The table lists the effective hole mass, mean nearest-neighbour distance and density of 14 crystals that contain aluminium, calculated with PBEsol in GPAW 26.7.0. Mean atomic mass comes from the formula, not from the calculations.

```
crystal         structure  mean atomic mass (u)  hole mass (mₑ)  mean nearest-neighbour distance (Å)  density (g/cm³)
AlB2N3             Cmc2_1                    15           0.686                                 1.63            3.490
Al2B4PN5             C222                    17           0.651                                 1.70            3.300
AlBPN              Pmc2_1                    21           0.362                                 1.77            2.976
Al2GaF9            P4/mmm                    25           2.600                                 1.83            3.215
YScAl2O6            P-3m1                    28           1.147                                 1.93            4.279
Na3AlGeSe            Ima2                    41           1.103                                 2.75            2.768
Al3As2P              Imm2                    44           0.269                                 2.40            3.276
Zn3Al3As2PS3           Cm                    46           0.299                                 2.34            3.709
AlGa5P6                Cm                    47           0.221                                 2.37            3.771
Al4Sb2AsP           I-42m                    57           0.217                                 2.48            3.768
Al2Ga2Se5S             Cm                    62           0.948                                 2.42            4.794
AlGa3SbAs3             Cm                    73           0.080                                 2.48            4.972
CaAlBiO            P6_3mc                    73           0.186                                 2.17            5.454
Al3GaIn2Sb2As4         C2                    77           0.080                                 2.54            4.825
```

Crystals with a higher mean atomic mass mostly have a larger mean nearest-neighbour distance. CaAlBiO runs against this: its mean atomic mass is higher than that of Na3AlGeSe (73 u against 41 u), but its mean nearest-neighbour distance is smaller (2.17 Å against 2.75 Å). The mean nearest-neighbour distance is largest for Na3AlGeSe (2.75 Å) and smallest for AlB2N3 (1.63 Å).